## Films with (100) faces: minimum direct gap and ionisation energy

The table lists the minimum direct gap and ionisation energy of 12 films with (100) faces, calculated with PBE+D3(BJ) in CP2K. Input structures were relaxed with PBEsol in a separate step.

| crystal | crystal structure | film | minimum direct gap (eV) | ionisation energy (eV) |
|---|---|---|---|---|
| Si2GeC(100) | Pmn2_1 | 8.2 Å | 0.5 | 4.73 |
| KAgTe(100) | P4/nmm | 14.2 Å | 0.7 | 3.25 |
| GaIn2As3(100) | I-4m2 | 6.3 Å | 0.8 | 4.81 |
| Ga2InAs3(100) | Imm2 | 10.2 Å | 0.9 | 4.84 |
| GaCu2BS4(100) | I-4 | 7.6 Å | 1.2 | 5.34 |
| Zn2HgSe3(100) | Imm2 | 8.2 Å | 1.3 | 5.53 |
| Bi2SeO2(100) | I4/mmm | 7.7 Å | 1.6 | 4.78 |
| LaTeF(100) | P4/nmm | 4.3 Å | 2.2 | 5.45 |
| GeO2(100) | rutile | 6.6 Å | 2.4 | 8.42 |
| SnSiO4(100) | I-4 | 7.9 Å | 3.2 | 8.51 |
| KLaC2O6(100) | Pmn2_1 | 7.7 Å | 3.3 | 5.65 |
| Al2O3(100) | C2/m | 22.9 Å | 4.7 | 6.99 |

The largest minimum direct gap is found for Al2O3(100), the smallest minimum direct gap for Si2GeC(100). In most cases the ionisation energy is higher where the minimum direct gap is larger. Compared with Ga2InAs3(100), Bi2SeO2(100) has a larger minimum direct gap (1.6 eV against 0.9 eV), while its ionisation energy is lower (4.78 eV against 4.84 eV). For the subset of 5 crystals that contain oxygen, the mean minimum direct gap is 3.0 eV. For the remaining crystals it is 1.1 eV.